Each row holds one of 15 crystals of four elements. The columns give the Debye temperature and minimum optical phonon frequency, calculated with SevenNet-l3i5 in SevenNet.

| crystal | structure | elastic Debye temperature (K) | min. optical phonon at Γ (cm⁻¹) |
|---|---|---|---|
| SnPb3Te3S | P4/mmm | 173 | -82.29 |
| Ba2CoNiTe4 | P4mm | 153 | 24.35 |
| AlGaIn2Sb4 | R3m | 176 | 25.70 |
| Ba2GaSbO6 | P4/mmm | 485 | 40.93 |
| Al3GaSb2As2 | Pmm2 | 262 | 53.79 |
| ScIn2Cu3O6 | C2/m | 353 | 60.59 |
| Sr2AgAuO4 | C2/m | 271 | 66.44 |
| SrAl2GaAs | P3m1 | 223 | 68.12 |
| MgZnGe2O6 | C2/c | 413 | 86.04 |
| ZrHfGe2O8 | Cm | 427 | 94.96 |
| Zr2HfNbN4 | I-4m2 | 509 | 106.65 |
| TiVMnFe | P4mm | 337 | 116.06 |
| Ba2MgTeO6 | Fm-3m | 465 | 116.96 |
| LuAlIn2O6 | R3 | 451 | 127.41 |
| Al4Co2RhRu | I4/mmm | 487 | 132.73 |

- In most cases, the crystal with the higher Debye temperature also has the higher minimum optical phonon frequency. Some pairs break this pattern.
- Against the trend, the minimum optical phonon frequency of Ba2GaSbO6 is lower than that of TiVMnFe, at 40.93 cm⁻¹ against 116.06 cm⁻¹. This holds although the Debye temperature of Ba2GaSbO6 is higher, at 485 K against 337 K.
- Among the crystals, 3 contain tellurium. Their mean minimum optical phonon frequency is 19.67 cm⁻¹, against 81.62 cm⁻¹ for the rest.
- The Debye temperature is almost equal for SnPb3Te3S (173 K) and AlGaIn2Sb4 (176 K). The minimum optical phonon frequency is -82.29 cm⁻¹ for SnPb3Te3S and 25.70 cm⁻¹ for AlGaIn2Sb4.
- Among these crystals, the minimum optical phonon frequency is highest for Al4Co2RhRu (132.73 cm⁻¹). It is lowest for SnPb3Te3S (-82.29 cm⁻¹).

Some phonon frequencies in the table may be negative. These are imaginary frequencies. Their presence means that the structure is unstable in the form given.